A survey of density, mean nearest-neighbour distance and minimum optical phonon frequency in crystals of space group P3m1

The table below lists the calculated density, mean nearest-neighbour distance and minimum optical phonon frequency of 8 crystals of space group P3m1, obtained with PBE+D3(BJ) in SIESTA. Note on the columns: the mean atomic mass is derived from the formula, not from the calculations.

| crystal | mean atomic mass (u) | density (g/cm³) | mean nearest-neighbour distance (Å) | min. optical phonon at Γ (cm⁻¹) |
|---|---|---|---|---|
| MgCd2AsP | 71 | 5.605 | 2.6978 | 82 |
| GaAlSb2 | 85 | 4.825 | 2.6662 | 40 |
| MgCdTeS | 74 | 4.253 | 2.5575 | 40 |
| MgZn3Te2S2 | 67 | 4.463 | 2.4873 | 27 |
| Cd4SeS3 | 78 | 5.056 | 2.5381 | 24 |
| Ga3InTeSe3 | 86 | 5.192 | 2.5642 | 19 |
| CdHgTeSe | 130 | 6.696 | 2.7202 | 17 |
| MgHg3Te2S2 | 118 | 6.619 | 2.6286 | 12 |

The minimum optical phonon frequency spans from 12 cm⁻¹ for MgHg3Te2S2 up to 82 cm⁻¹ for MgCd2AsP. In this set the minimum optical phonon frequency and the mean atomic mass pull in opposite directions: where the minimum optical phonon frequency is higher, the mean atomic mass is mostly lower. Not every crystal follows this pattern. Compare GaAlSb2 and MgZn3Te2S2, whose minimum optical phonon frequency values are 40 cm⁻¹ and 27 cm⁻¹, respectively. Although the minimum optical phonon frequency of GaAlSb2 is higher, its mean atomic mass (85 u) is higher than that of MgZn3Te2S2 (67 u). On average, the minimum optical phonon frequency comes to 23 cm⁻¹ for the 5 crystals that contain tellurium and to 49 cm⁻¹ for the others.